**Films with (110) faces: band gap, electron affinity and ionisation energy**

For 10 films with (110) faces we calculated the band gap, electron affinity and ionisation energy with r2SCAN in GPAW 26.7.0. The values are set out in the following table. Structural relaxation was carried out separately, with PBEsol, prior to these calculations.

```
crystal            crystal structure                    film  band gap (eV)  electron affinity (eV)  ionisation energy (eV)
GaAs(110)                zinc blende                   6.0 Å           0.46                     4.8                    5.25
BP(110)                  zinc blende                   9.6 Å           0.73                     5.0                    5.78
ZnCdTe2(110)                   I-42d                  11.1 Å           2.02                     3.4                    5.43
TiC(110)                 zinc blende                  10.0 Å           0.45                     3.3                    3.72
Hf3Sn3Te2S10(110)                  –  8 Å, Te at the surface           0.52                     5.3                    5.79
CsI(110)                   CsCl type                   6.4 Å           4.25                     1.0                    5.24
BiVO4(110)                  I4_1/amd                  10.3 Å           2.77                     5.1                    7.90
HfSnS4(110)                        –   8 Å, S at the surface           1.19                     5.2                    6.40
InCuSe2(110)                   I-42d                   8.2 Å           0.91                     4.3                    5.17
RbBr(110)                  rock salt                   9.7 Å           4.56                     1.2                    5.78
```

Of the crystals listed, BiVO4(110) has the highest ionisation energy (7.90 eV) and TiC(110) the lowest (3.72 eV). On the whole, crystals with a larger electron affinity also have a higher ionisation energy. This does not hold for every pair. InCuSe2(110) has the larger electron affinity (4.3 eV against 1.2 eV for RbBr(110)), yet its ionisation energy is lower: 5.17 eV against 5.78 eV. BP(110) and BiVO4(110) have nearly the same electron affinity (5.0 eV and 5.1 eV) but clearly different ionisation energies (5.78 eV and 7.90 eV).